For this exercise we computed the surface energy and band gap of 6 films with (10-10) faces with AM05, using SIESTA, and collected the results in the following table.

| crystal | crystal structure | film | surface energy (J/m²) | band gap (eV) |
|---|---|---|---|---|
| MgZnSe2(10-10) | P6_3mc | 7.2 Å | 0.40 | 2.00 |
| MgTe(10-10) | NiAs type | 11.0 Å | 0.51 | 1.42 |
| PtTe2(10-10) | CdI2 type | 7.0 Å | 0.52 | 0.00 |
| AlP(10-10) | wurtzite | 16.7 Å | 0.84 | 1.74 |
| NiCuSb2(10-10) | P-3m1 | 10.5 Å | 0.95 | 0.00 |
| Zr2BC(10-10) | R-3m | 3.9 Å | 2.79 | 0.00 |

There is a general tendency in the table for the surface energy to decrease as the band gap increases. Not every pair follows the trend. Compare AlP(10-10) and MgTe(10-10): the band gap is 1.74 eV for AlP(10-10) and 1.42 eV for MgTe(10-10), while the surface energy is 0.84 J/m² and 0.51 J/m², so here the surface energy is higher for the crystal whose band gap is larger.